UPET calculations with PET-OMAD-S give the volume per atom and heat capacity at 300 K of the 11 crystals of space group P4/mmm listed here.

```
crystal	volume per atom (Å³)	isobaric heat capacity at 300 K (J/(K·mol of atoms))
TiNbC2	10.490	18
MgCdO2	11.554	22
Ga2CoRu	12.457	24
WMoSi4	13.327	22
Sc2SeS	18.347	24
Cd3SnSe4	23.252	25
SrCa2BiN	24.413	24
Y2CdHg	24.812	25
Y2BiAs	27.126	25
Cd3SnTe4	27.858	25
Ba2SeS	33.639	25
```

- A higher heat capacity at 300 K tends to go with a larger volume per atom.
- Counter to this, the volume per atom of Ga2CoRu (12.457 Å³) is smaller than that of WMoSi4 (13.327 Å³), although Ga2CoRu has the higher heat capacity at 300 K (24 J/(K·mol of atoms) against 22 J/(K·mol of atoms)).
- The volume per atom is largest for Ba2SeS, at 33.639 Å³, and smallest for TiNbC2, at 10.490 Å³.